### Table of distance to the site's neighbours and change in volume per atom for selenium-doped crystals

The table lists 15 selenium-doped crystals with their distance to the site's neighbours and change in volume per atom. All values were calculated with GFN1-xTB in tblite 0.8.0.

```
crystal	crystal structure	defect	mean distance to neighbours (Å)	change in volume (%)
B4P3N	P-43m	Se-doped, cell of 32 atoms	2.037	1.04
BP	wurtzite	Se-doped, cell of 36 atoms	2.153	1.86
BeTe	zinc blende	Se-doped, cell of 32 atoms	2.284	-1.25
Ti2CN	P4/mmm	Se-doped, cell of 32 atoms	2.350	5.05
TiC	rock salt	Se-doped, cell of 54 atoms	2.362	2.53
Ti3CN2	P-3m1	Se-doped, cell of 24 atoms	2.376	7.23
Ti2N	I4_1/amd	Se-doped, cell of 30 atoms	2.425	5.23
Al2Ga2SbAs3	Pmm2	Se-doped, cell of 32 atoms	2.528	0.67
AlGa4InAs2P4	Cm	Se-doped, cell of 36 atoms	2.541	1.68
AlGa2In2P5	Cm	Se-doped, cell of 30 atoms	2.546	1.89
AlGa2As3	Imm2	Se-doped, −1% biaxial strain in the (001) plane, cell of 30 atoms	2.552	1.81
Ga4SbAsP2	R3m	Se-doped, cell of 32 atoms	2.585	0.26
Ga3As2P	P3m1	Se-doped, cell of 24 atoms	2.590	3.03
GaAs	zinc blende	Se-doped, cell of 32 atoms	2.594	2.21
AlIn4As2P3	R3m	Se-doped, cell of 30 atoms	2.677	1.49
```

The largest distance to the site's neighbours in the table belongs to Se-doped AlIn4As2P3, at 2.677 Å. The smallest belongs to Se-doped B4P3N, at 2.037 Å. The distance to the site's neighbours varies without a clear pattern when the crystals are compared by change in volume per atom. The mean distance to the site's neighbours is 2.581 Å for the 7 crystals that contain arsenic. It is 2.317 Å for the remaining crystals.